Crystals that contain oxygen: calculated effective electron mass and volume per atom

For 10 crystals that contain oxygen I computed effective electron mass and volume per atom at the PBEsol level in VASP. The table gives the values.

| crystal | structure | electron mass (mₑ) | volume per atom (Å³) |
|---|---|---|---|
| Sr3CaO4 | Pm-3m | 0.5 | 16.17 |
| MgSe2O5 | C2/c | 1.7 | 13.23 |
| MgZn2O3 | Cmc2_1 | 0.2 | 11.86 |
| HfGeO4 | I4_1/amd | 0.4 | 11.50 |
| CdSe2O5 | C2/c | 0.8 | 15.00 |
| Ba2SrSn3O9 | Cmmm | 0.2 | 13.90 |
| LuScO3 | R3m | 0.9 | 12.79 |
| NaZr2AlO6 | Pmm2 | 0.5 | 13.31 |
| NaScTi2O6 | Fm-3m | 0.5 | 11.00 |
| SnSeO4 | Cmmm | 0.4 | 12.02 |

The volume per atom hardly separates MgSe2O5 from NaZr2AlO6 (13.23 Å³ against 13.31 Å³). The effective electron mass, however, does: 1.7 mₑ for MgSe2O5, 0.5 mₑ for NaZr2AlO6. Within this set, the effective electron mass does not follow the volume per atom in any recognizable manner. Some of these crystals exist only on paper, and calculations like these do not show whether they can all be made.